### Crystals of space group P4/nmm: elastic constant C33, electron–phonon coupling constant and elastic constant C12

Calculations with PBEsol in the unnamed code give the elastic constant C33, electron–phonon coupling constant and elastic constant C12 shown here. The set holds 12 crystals of space group P4/nmm.

```
crystal  C33 (GPa)  electron–phonon coupling λ  C12 (GPa)
TaRuGe         419                        0.56     140.99
TiCuW          316                        0.26     151.10
HfTiSi         313                        0.44     141.82
TiCuMo         310                        0.26     145.55
ZrTiSi         300                        0.42     136.99
ZrTiGe         279                        0.48     123.56
LaMgBN         257                        0.50      97.32
V2Pd           251                        0.49     162.39
ScHfAl         163                        0.41      77.13
LaGaRu          85                        0.31      67.62
LaRuC           52                        0.77      78.85
NaZnGe          52                        0.43      22.45
```

Split the table in two. The 3 crystals that contain ruthenium average 0.55 in electron–phonon coupling constant, the others 0.41. In this table, electron–phonon coupling constant and elastic constant C33 show no clear relation.